We computed the bulk modulus, Debye temperature and volume per atom of 11 crystals that contain indium with SevenNet-0 in SevenNet. The values are listed below.

```
crystal,structure,bulk modulus (GPa),elastic Debye temperature (K),volume per atom (Å³)
ScAlGaInSe6,Cm,35.1,175,24.05
AlGaInSb3,P1,35.2,169,28.03
GaIn4Sb3As2,Cm,39.7,168,32.32
Ga3InSb2As2,Pm,42.2,197,28.32
AlInP2,P-4m2,71.1,341,23.45
AlInS3,P6_3/mmc,76.3,294,21.24
Al3InP4,P-43m,80.6,394,22.12
Mg3In2SiO8,Cm,135.6,503,11.77
Zn3In2GeO8,Cm,144.6,406,12.28
ScIn3O6,R32,155.8,429,12.98
ScInN2,Pmmn,165.3,512,12.25
```

The highest Debye temperature in the table belongs to ScInN2, with 512 K, and the lowest Debye temperature to GaIn4Sb3As2, with 168 K. Looking down the table, one sees that the Debye temperature mostly follows the bulk modulus: crystals with a higher bulk modulus usually have a higher Debye temperature.

A comparison of GaIn4Sb3As2 with ScAlGaInSe6 runs against this tendency: GaIn4Sb3As2 has a higher bulk modulus (39.7 GPa against 35.1 GPa), and yet its Debye temperature, 168 K, is lower than the 175 K of ScAlGaInSe6. The 4 crystals that contain gallium have a mean Debye temperature of 177 K, compared with 411 K for the remaining crystals.